This entry collects lattice parameter a and band gap of 8 crystals of space group Pmmm that contain selenium, each obtained with PBEsol in the unnamed plane-wave code.

```
crystal       a (Å)  band gap (eV)
AlInSe2      3.6533           0.00
Ca3PbSe4     4.1899           1.75
Pb2TeSe      4.4281           0.19
Mg2Pb2Te3Se  4.3084           0.00
Cd4Se3S      3.9332           0.00
Ca3SnSe4     4.1679           1.10
Ca3GeSe4     4.1023           1.36
Ge2Pb2Te3Se  4.3109           0.00
```

Sorting by band gap does not bring the lattice parameters a into any clear order.